For 7 films with (0001) faces, the table gives the work function and mean nearest-neighbour distance, as calculated with PBEsol in Quantum ESPRESSO.

| crystal | crystal structure | film | work function (eV) | mean nearest-neighbour distance (Å) |
|---|---|---|---|---|
| LaAl3(0001) | – | 9 Å, Al at the surface | 3.3 | 2.850 |
| Mg(0001) | hcp | 15.4 Å | 3.7 | 3.174 |
| Al(0001) | – | 7 Å, Al at the surface | 3.9 | 2.824 |
| Al2In(0001) | – | 8 Å, Al at the surface | 4.4 | 3.044 |
| Ti(0001) | – | 9 Å, Ti at the surface | 4.5 | 2.708 |
| FeRu(0001) | – | 8 Å, Fe at the surface | 4.6 | 2.537 |
| Co(0001) | hcp | 7.9 Å | 5.1 | 2.387 |

The largest work function belongs to Co(0001), at 5.1 eV. The smallest belongs to LaAl3(0001), at 3.3 eV. Work function and mean nearest-neighbour distance mostly run opposite: a larger work function usually means a smaller mean nearest-neighbour distance. An exception: the work function of Mg(0001) is larger than that of LaAl3(0001) (3.7 eV against 3.3 eV), but its mean nearest-neighbour distance is larger (3.174 Å against 2.850 Å). Of the crystals, 3 contain aluminium. Their mean work function is 3.9 eV, against 4.5 eV for the others.